Crystals that contain nitrogen: computed density and volume per atom

I calculated the density and volume per atom of 16 crystals that contain nitrogen with PBEsol in VASP. The results are in the table. The mean atomic mass column comes from the formula, not from the calculations.

| crystal | mean atomic mass (u) | density (g/cm³) | volume per atom (Å³) |
|---|---|---|---|
| Hf3Nb2WN6 (Cmmm) | 82.43 | 12.7 | 10.808 |
| CrW2CN2 (Imm2) | 76.62 | 13.1 | 9.688 |
| Cu2IN (P-6m2) | 67.00 | 6.3 | 17.758 |
| YScGaN3 (P3m1) | 40.93 | 5.9 | 11.600 |
| Sc3InN4 (Pmmm) | 38.21 | 5.5 | 11.553 |
| Mg2NF (I4_1/amd) | 20.40 | 3.1 | 10.946 |
| Ga3AlN4 (Cm) | 36.52 | 5.4 | 11.138 |
| ZrRuN (P4/nmm) | 68.77 | 8.4 | 13.646 |
| TaSeN (P2_1/c) | 91.31 | 10.6 | 14.347 |
| Al2Ga4Sb3N3 (Cm) | 61.68 | 5.7 | 18.114 |
| Al5InAs2N4 (Cm) | 37.97 | 4.3 | 14.621 |
| Ta3CN2 (P-3m1) | 97.15 | 14.8 | 10.924 |
| Mg3SiGe2N6 (C2/m) | 27.53 | 5.0 | 9.119 |
| Ti2Al2CN (Imm2) | 29.29 | 4.0 | 12.186 |
| YAlIn2N4 (R3m) | 50.19 | 7.0 | 11.944 |
| V2N (CdI2 type) | 38.63 | 6.2 | 10.293 |

The density ranges from 3.1 g/cm³ for Mg2NF to 14.8 g/cm³ for Ta3CN2. There is a tendency for the mean atomic mass to be higher in crystals whose density is higher. Compare CrW2CN2 with TaSeN: density 13.1 g/cm³ against 10.6 g/cm³, mean atomic mass 76.62 u against 91.31 u. The density of CrW2CN2 is higher, and still its mean atomic mass is lower. Although its atoms are heavier, TaSeN is less dense than CrW2CN2, because its volume per atom is larger: 14.347 Å³ against 9.688 Å³. Density is mean atomic mass over volume per atom, so the extra room outweighs the extra mass. The 3 crystals that contain carbon have a mean density of 10.6 g/cm³. For the others the mean is 6.6 g/cm³.